We compute the density, band gap and density of states near the Fermi level of 8 crystals of three elements with LAK, using VASP, and collect the results in the table below. We obtain the mean atomic mass from the chemical formula, not from the calculations.

\begin{tabular}{lrrrr}
\hline
crystal & density (g/cm³) & mean atomic mass (u) & band gap (eV) & DOS within 0.2 eV of the Fermi level (states/eV per atom) \\
\hline
CrReO6 (P4/mmm) & 5.44 & 42 & 0.000 & 0.305 \\
KCuCl3 (cubic perovskite) & 3.06 & 42 & 0.000 & 0.308 \\
VW2Si6 (Fmmm) & 8.13 & 65 & 0.000 & 0.287 \\
Ti3AlRh4 (Im-3m) & 8.08 & 73 & 0.000 & 1.198 \\
BaMgGa (P4/nmm) & 4.04 & 77 & 0.000 & 0.661 \\
In2TeO2 (I4/mmm) & 7.00 & 78 & 0.000 & 0.183 \\
Ni3PtGe4 (P4/mmm) & 9.79 & 83 & 0.000 & 0.515 \\
AlCoPt (half-Heusler) & 9.32 & 94 & 0.000 & 1.246 \\
\hline
\end{tabular}

Ni3PtGe4 has the highest density in the table (9.79 g/cm³), and KCuCl3 has the lowest density (3.06 g/cm³). A higher density mostly goes with a higher mean atomic mass in this set.

The trend does not hold for VW2Si6 and BaMgGa. Although the density of VW2Si6 is higher (8.13 g/cm³ against 4.04 g/cm³), its mean atomic mass is lower (65 u against 77 u). The volume per atom of BaMgGa is 31.7 Å³, compared with 13.3 Å³ for VW2Si6. This larger volume outweighs the heavier atoms of BaMgGa and makes it less dense than VW2Si6, as density equals mean atomic mass over volume per atom.